Table of density, bulk modulus and shear modulus for crystals of space group Pm

For 20 crystals of space group Pm, the density, bulk modulus and shear modulus were computed with EAM using LAMMPS, and the results are given in the table.

| crystal | density (g/cm³) | bulk modulus (GPa) | shear modulus (GPa) |
|---|---|---|---|
| Ag5Pt3 | 14.6 | 134.65 | 41.4 |
| CoCuAu2Pd2 | 13.9 | 170.87 | 43.6 |
| Fe7Ni3Pt4 | 13.4 | 170.85 | 42.5 |
| Fe5Ni4Pt3 | 13.0 | 180.60 | 45.7 |
| Co2Pd5Pt | 12.6 | 207.70 | 63.4 |
| Cu4AgPt | 11.8 | 104.97 | 29.8 |
| AlW2Mo3 | 11.6 | 216.23 | 97.2 |
| Fe3Co3Ni3Pd2Pt | 10.6 | 158.35 | 51.1 |
| Fe2Co3Ni6Pt | 10.3 | 177.30 | 65.8 |
| NiCu8Ag6Pt | 10.3 | 115.75 | 33.8 |
| FeCo2Ni2Pd3 | 10.0 | 164.94 | 52.2 |
| FeCo2Ni3Pd2 | 9.6 | 154.45 | 55.2 |
| Co9CuAg2 | 9.1 | 153.15 | 45.2 |
| Fe3Co2Ni6Pd | 9.0 | 153.88 | 57.1 |
| CoNi5Cu2 | 8.9 | 162.62 | 77.9 |
| AlCuAg4 | 8.9 | 110.51 | 36.4 |
| FeCo2Ni5 | 8.8 | 170.93 | 72.5 |
| Fe3Ni5 | 8.6 | 150.12 | 59.7 |
| Fe3Co2Ni3 | 8.5 | 149.45 | 52.1 |
| AlNi2Cu3 | 7.6 | 81.43 | 32.1 |

As a rule, though with some exceptions, the shear modulus is higher for crystals whose bulk modulus is higher. The tendency does not hold for CoCuAu2Pd2 and Fe3Ni5: CoCuAu2Pd2 has the higher bulk modulus of the two, 170.87 GPa against 150.12 GPa, but its shear modulus, 43.6 GPa, is lower than that of Fe3Ni5, 59.7 GPa. The 5 crystals that contain silver have a mean shear modulus of 37.3 GPa, compared with 57.9 GPa for the rest.